# Table of mean nearest-neighbour distance and effective hole mass for crystals of four elements

For 7 crystals of four elements we computed the mean nearest-neighbour distance and effective hole mass at the PBEsol level in the unnamed plane-wave code. The results are given in the following table.

```
crystal,structure,mean nearest-neighbour distance (Å),hole mass (mₑ)
GaTlTeSe,P4/mbm,2.6780,0.4
Ca4ZrHf3S12,Pm,2.5586,0.6
AlGa2Sb2As,C222_1,2.5324,0.1
ZrTi3Co4Sb4,P-43m,2.5316,1.3
Li2HgSiSe4,Aem2,2.3779,0.9
BaTiAl2O6,R32,1.9197,1.0
Hf2NbAlO8,I-4,1.8919,2.0
```

Broadly speaking, the crystals whose effective hole mass is larger are the ones whose mean nearest-neighbour distance is smaller. For GaTlTeSe against AlGa2Sb2As it works the other way: the larger effective hole mass belongs to GaTlTeSe (0.4 mₑ against 0.1 mₑ), but the mean nearest-neighbour distance of GaTlTeSe is larger (2.6780 Å against 2.5324 Å).